# Mean nearest-neighbour distances of crystals of four elements

We ran LDA in SIESTA on 8 crystals of four elements. What came out is the mean nearest-neighbour distances you see in the table. The mean atomic mass is here for reference. It's fixed by the formula, not computed.

```
crystal      structure  mean atomic mass (u)  mean nearest-neighbour distance (Å)
Si3Ge2Sn3C4       P3m1                 52.81                               2.0849
CoPdPt2Si4          Pm                 83.48                               2.3433
GaInAsP           P3m1                 72.61                               2.4221
Ti2AlPd3Cl2      I-4m2                 64.11                               2.4505
Ta2WMoSe8         Pmm2                106.12                               2.5472
In4SbAsP2         Pmm2                 89.74                               2.5925
Nb2Bi2TeSe7         Pm                107.01                               2.6273
BaSr3BiSb         Imm2                121.82                               3.3444
```

Put the mean nearest-neighbour distance next to the mean atomic mass. Mostly, when one goes up, so does the other. The trend isn't perfect. Compare Ti2AlPd3Cl2 with CoPdPt2Si4. Mean nearest-neighbour distance: 2.4505 Å and 2.3433 Å. Mean atomic mass: 64.11 u and 83.48 u. So Ti2AlPd3Cl2 has the larger mean nearest-neighbour distance, but its mean atomic mass is lower. Which crystal has the largest mean nearest-neighbour distance? That's BaSr3BiSb, at 3.3444 Å. The smallest belongs to Si3Ge2Sn3C4, at 2.0849 Å.